For 10 point defects in crystals that contain tantalum, the maximum shift of a host atom and outward shift of the neighbours were calculated with PET-OMat-S using UPET 0.3.1, and the results are given below.

| crystal | crystal structure | defect | max. shift of a host atom (Å) | mean outward shift of neighbours (Å) |
|---|---|---|---|---|
| YScTa2O8 | P2 | Ta vacancy (site 2 of 2), cell of 23 atoms | 0.742 | 0.33 |
| TaWSi2C4 | P3m1 | Ta vacancy, cell of 31 atoms | 0.170 | 0.04 |
| TaCrMo2N4 | P3m1 | Ta-on-Cr antisite, cell of 32 atoms | 0.114 | 0.04 |
| TiTaNbC3 | I4mm | Ti vacancy, cell of 29 atoms | 0.061 | 0.05 |
| TaNb3AsP3 | Cm | P vacancy (site 3 of 3), cell of 23 atoms | 0.058 | 0.02 |
| TaAgO3 | R-3c | Ag vacancy, cell of 39 atoms | 0.054 | 0.05 |
| TaIr3 | Cu3Au type | Ir vacancy, cell of 31 atoms | 0.054 | -0.02 |
| Ta2VOs | Heusler | V-on-Ta antisite, cell of 32 atoms | 0.044 | -0.03 |
| Ta6GaPb | Pm-3 | Ga vacancy, cell of 31 atoms | 0.012 | 0.00 |
| TaNb2Ru9 | P4/mmm | Ta-on-Nb antisite, cell of 24 atoms | 0.004 | 0.00 |

The largest maximum shift of a host atom in the table belongs to the Ta vacancy in YScTa2O8, at 0.742 Å, and the smallest to the Ta-on-Nb antisite in TaNb2Ru9, at 0.004 Å. The maximum shift of a host atom and the outward shift of the neighbours tend to rise together: a larger maximum shift of a host atom usually goes with a larger outward shift of the neighbours. The Ta vacancy in TaWSi2C4 and the Ti vacancy in TiTaNbC3 go against this tendency. The maximum shift of a host atom of the Ta vacancy in TaWSi2C4 is larger (0.170 Å against 0.061 Å), yet its outward shift of the neighbours is smaller: 0.04 Å against 0.05 Å. The same holds for the Ta-on-Cr antisite in TaCrMo2N4 and the Ag vacancy in TaAgO3: although the maximum shift of a host atom of the Ta-on-Cr antisite in TaCrMo2N4 is larger, at 0.114 Å against 0.054 Å for the Ag vacancy in TaAgO3, the outward shift of the neighbours of the Ta-on-Cr antisite in TaCrMo2N4 is smaller, at 0.04 Å against 0.05 Å.